For 10 crystals that contain copper we have calculated the minimum direct gap, density and volume per atom with PBE, using VASP, and the results are collected in the following table.

\begin{tabular}{lrrr}
\hline
crystal & minimum direct gap (eV) & density (g/cm³) & volume per atom (Å³) \\
\hline
NbCu2SbO6 (R-3) & 0.489 & 6.41 & 11.33 \\
CuBS2 (I-42d) & 1.760 & 4.02 & 14.29 \\
CuP2 (P2\_1/c) & 0.869 & 4.26 & 16.31 \\
TiCu4S4 (I-42m) & 1.745 & 4.50 & 17.63 \\
Na12CuAgAu2O8 (Amm2) & 1.452 & 3.66 & 18.34 \\
AlGaCu2S4 (I-4) & 1.127 & 3.85 & 18.98 \\
CuBiS2 (Pnma) & 0.652 & 6.20 & 22.54 \\
AlGaCu2Se4 (P-3m1) & 0.645 & 4.84 & 23.16 \\
CuAsSe2 (R3m) & 0.732 & 5.01 & 24.57 \\
Cs4Cu6Te5 (P31m) & 1.981 & 4.16 & 41.24 \\
\hline
\end{tabular}

In most cases, a crystal with a higher density has a smaller minimum direct gap, though this should be read as a tendency rather than a strict rule. Looking closely, Cs4Cu6Te5 and Na12CuAgAu2O8 do not fit the pattern. The density is 4.16 g/cm³ for Cs4Cu6Te5 and 3.66 g/cm³ for Na12CuAgAu2O8, while the minimum direct gap is 1.981 eV for Cs4Cu6Te5 and 1.452 eV for Na12CuAgAu2O8, so the minimum direct gap of Cs4Cu6Te5 is larger. Of the crystals in the table, NbCu2SbO6 has the highest density, 6.41 g/cm³, and Na12CuAgAu2O8 the lowest, 3.66 g/cm³.

Calculations with PBE usually give slightly too large volumes and hence slightly too low densities.